## Crystals of two elements and their computed elastic constant C11, heat capacity at 300 K, Grüneisen parameter and Young's modulus

The table lists elastic constant C11, heat capacity at 300 K, Grüneisen parameter and Young's modulus for 11 crystals of two elements. All values were calculated with PBEsol in VASP.

```
crystal   structure  C11 (GPa)  isobaric heat capacity at 300 K (J/(K·mol of atoms))  Grüneisen parameter at 300 K  Young's modulus (GPa)
TaCo3    Cu3Au type        413                                                  24.0                         1.904                    379
TaSi2        P6_222        384                                                  22.1                         1.586                    362
Al2Os        I4/mmm        350                                                  21.7                         1.688                    361
V3Sb          Pm-3n        342                                                  23.4                         1.738                    230
NiSb      NiAs type        197                                                  24.6                         1.960                    149
ScNi      CsCl type        188                                                  24.5                         1.649                    132
TlPd3        I4/mmm        215                                                  25.2                         2.539                    128
La2O3         P-3m1        217                                                  22.0                         1.967                    118
IrF3           R-3c         96                                                  20.1                         0.752                     76
MgTe2          Pa-3         74                                                  24.3                         1.206                     59
LiI       rock salt         43                                                  25.9                         2.025                     37
```

Of all entries, TaCo3 has the highest elastic constant C11 (413 GPa). LiI has the lowest (43 GPa). The elastic constant C11 and the Young's modulus tend to rise together. La2O3 and NiSb go against the tendency. The elastic constant C11 is higher for La2O3, at 217 GPa against 197 GPa. Its Young's modulus is still lower, at 118 GPa against 149 GPa.